Films with (010) faces: surface energy and ionisation energy

For 8 films with (010) faces we calculated the surface energy and ionisation energy with PBEsol, using VASP, and the results are collected in the following table.

| crystal | crystal structure | film | surface energy (J/m²) | ionisation energy (eV) |
|---|---|---|---|---|
| SnS(010) | Pnma | 8.0 Å | 0.427 | 5.13 |
| Pb7Se2S5(010) | C2/m | 8.5 Å | 0.475 | 4.43 |
| Ga3In2As5(010) | Cm | 8.2 Å | 0.588 | 4.95 |
| Ga3As2P(010) | Imm2 | 11.8 Å | 0.699 | 5.00 |
| Na2PbO2(010) | P2_12_12_1 | 13.5 Å | 0.730 | 4.00 |
| AlInP2(010) | Cm | 6.0 Å | 0.790 | 5.63 |
| MgZnO2(010) | Pmc2_1 | 5.6 Å | 1.250 | 5.48 |
| Sc3InN4(010) | C2/m | 6.4 Å | 2.385 | 4.19 |

Of the crystals in the table, Sc3InN4(010) has the highest surface energy, at 2.385 J/m², and SnS(010) has the lowest surface energy, at 0.427 J/m². Sorting by ionisation energy leaves the surface energy without a clear pattern.